The table lists the calculated band gap, mean nearest-neighbour distance, electron affinity and surface energy of 9 films that contain sulfur, obtained with PBE in GPAW.

```
crystal         crystal structure    film  band gap (eV)  mean nearest-neighbour distance (Å)  electron affinity (eV)  surface energy (J/m²)
Ge4SnTe4S(010)                 Cm   8.4 Å           0.81                                2.712                     4.0                   0.19
CsRbGa2S4(100)                 C2  14.1 Å           2.72                                2.585                     2.3                   0.15
In2SeS2(100)                   C2  19.8 Å           0.43                                2.579                     5.5                   0.27
CdS(11-20)               wurtzite  10.5 Å           1.71                                2.514                     4.4                   0.32
HfTiS4(010)                    Pc   6.2 Å           1.27                                2.360                     5.3                   0.19
Zn2SeS(11-20)                 R3m   5.9 Å           2.14                                2.335                     3.7                   0.38
Au2S3(010)                   Fdd2   7.2 Å           0.40                                2.324                     4.9                   0.32
PtSiS(001)                  P2_13  11.7 Å           0.57                                2.268                     4.9                   1.07
BeS(110)              zinc blende  20.7 Å           2.85                                2.093                     3.6                   0.62
```

BeS(110) has the largest band gap in the table (2.85 eV), and Au2S3(010) has the smallest band gap (0.40 eV). As a tendency, a smaller band gap is found together with a larger electron affinity. Against this tendency, HfTiS4(010) has a larger electron affinity than Au2S3(010) (5.3 eV and 4.9 eV) and still a larger band gap (1.27 eV and 0.40 eV).